For 8 crystals that contain tin, the formation energy, volume per atom and minimum direct gap given below were obtained from optB86b-vdW calculations performed in VASP 6.6.1.

```
crystal,structure,formation energy (eV/atom),volume per atom (Å³),minimum direct gap (eV)
SiSn3C4,P-43m,0.53,14.7,1.7
SnBiSbTe4,R3m,-0.22,33.2,0.2
SnSeS,P3m1,-0.46,24.6,0.7
TiSnBr6,Fm-3m,-1.14,39.7,1.3
TiSnCl6,Fm-3m,-1.40,33.6,1.5
Sr2TiSnO6,Pmm2,-2.93,12.9,2.8
Ba2TiSnO6,Pmm2,-2.94,13.6,2.4
TiSnF6,Fm-3m,-3.06,19.4,2.4
```

The minimum direct gap of Sr2TiSnO6, 2.8 eV, is the largest minimum direct gap in the set. At the other end lies SnBiSbTe4, with 0.2 eV. A larger volume per atom generally goes with a smaller minimum direct gap in this set.

Comparing TiSnBr6 with SnBiSbTe4 gives a counterexample. The volume per atom of TiSnBr6 (39.7 Å³) exceeds that of SnBiSbTe4 (33.2 Å³), while the minimum direct gap of TiSnBr6 (1.3 eV) is larger than that of SnBiSbTe4 (0.2 eV). TiSnCl6 and SnSeS do not follow the tendency either. The volume per atom of TiSnCl6 (33.6 Å³) is larger than that of SnSeS (24.6 Å³), and the minimum direct gap of TiSnCl6 (1.5 eV) is nevertheless larger than that of SnSeS (0.7 eV). Along TiSnF6 2.4 eV, TiSnCl6 1.5 eV, TiSnBr6 1.3 eV, where one element descends its group in the periodic table, every step lowers the minimum direct gap. Calculations of this kind do not establish whether all of these crystals can be made, and some of them exist only on paper.